For 6 single layers that contain sulfur, I calculated the effective electron mass and minimum direct gap with LDA as implemented in GPAW 26.7.0. The results are collected in the following table.

```
crystal	electron mass (mₑ)	minimum direct gap (eV)
GeS	0.095	0.6
In4TeSe2S	0.182	1.4
Ga4TeSe2S	0.206	1.6
Ba2GeSnS4	0.292	0.6
Mo2TeS3	0.597	1.6
SnS	1.002	1.2
```

Separating the 3 crystals that contain tellurium from the rest gives mean minimum direct gaps of 1.5 eV and 0.8 eV, respectively. The effective electron mass and the minimum direct gap do not appear to be related in any clear way here.